### Calculated mean nearest-neighbour distance, density and extinction coefficient at 193 nm for crystals that contain tungsten

This entry gives mean nearest-neighbour distance, density and extinction coefficient at 193 nm for 10 crystals that contain tungsten. The values come from PBEsol calculations in VASP.

| crystal | structure | mean nearest-neighbour distance (Å) | density (g/cm³) | extinction coefficient at 193 nm |
|---|---|---|---|---|
| MgW2O6 | P-31m | 1.991 | 8.098 | 0.52 |
| CaW2O6 | P-31m | 2.019 | 7.216 | 0.63 |
| BaW2O6 | P-31m | 2.051 | 7.257 | 0.78 |
| SrW2O6 | P-31m | 2.034 | 7.177 | 0.83 |
| WO2 | Pbca | 1.994 | 10.900 | 0.94 |
| ZrW2O8 | C2/m | 1.828 | 5.217 | 1.13 |
| CaWSe4 | I4_1/a | 2.444 | 5.561 | 1.38 |
| CdWSe4 | Pnc2 | 2.521 | 7.495 | 1.80 |
| W2Mo4Si3 | C2 | 2.410 | 8.887 | 2.59 |
| WSi2 | P6_222 | 2.563 | 9.970 | 3.78 |

Extinction coefficient at 193 nm ranges from 0.52 for MgW2O6 to 3.78 for WSi2. Extinction coefficient at 193 nm and mean nearest-neighbour distance tend to rise together. Where the extinction coefficient at 193 nm is higher, the mean nearest-neighbour distance is mostly larger. An example that breaks the trend is ZrW2O8, whose extinction coefficient at 193 nm of 1.13 is higher than the 0.63 of CaW2O6, but whose mean nearest-neighbour distance of 1.828 Å is smaller than the 2.019 Å of CaW2O6. WO2 and BaW2O6 also break the trend. WO2 has the higher extinction coefficient at 193 nm (0.94 against 0.78), but its mean nearest-neighbour distance of 1.994 Å is smaller than the 2.051 Å of BaW2O6.